Results for crystals of space group C222 that contain selenium: band gap, volume per atom and density

The band gap, volume per atom and density of 8 crystals of space group C222 that contain selenium are listed below. They were computed with VASP, using PBE. The mean atomic mass depends only on the formula, not on the calculations. PBE usually gives volumes slightly larger than measured. Densities are therefore slightly too low.

| crystal | band gap (eV) | volume per atom (Å³) | mean atomic mass (u) | density (g/cm³) |
|---|---|---|---|---|
| Hg6Te4SeS | 0.00 | 34.08 | 152.1 | 7.411 |
| Cd6Te4SeS | 0.47 | 33.29 | 108.0 | 5.388 |
| Ge2BiSb3Se8 | 0.00 | 27.17 | 96.5 | 5.898 |
| Zr2HfTiSe8 | 0.00 | 26.21 | 86.7 | 5.493 |
| Zn6Te4SeS | 0.95 | 26.81 | 84.5 | 5.232 |
| Mg3Te2Se | 1.15 | 28.13 | 67.8 | 4.006 |
| Mn2SeS | 1.12 | 22.36 | 55.2 | 4.101 |
| Ti8SeC2S | 0.00 | 16.12 | 43.2 | 4.447 |

As a tendency, the density is lower in crystals whose band gap is larger. This does not hold for every pair. Compare Cd6Te4SeS with Ti8SeC2S. The band gap is larger for Cd6Te4SeS (0.47 eV) than for Ti8SeC2S (0.00 eV). Still, the density of Cd6Te4SeS is higher, at 5.388 g/cm³ against 4.447 g/cm³.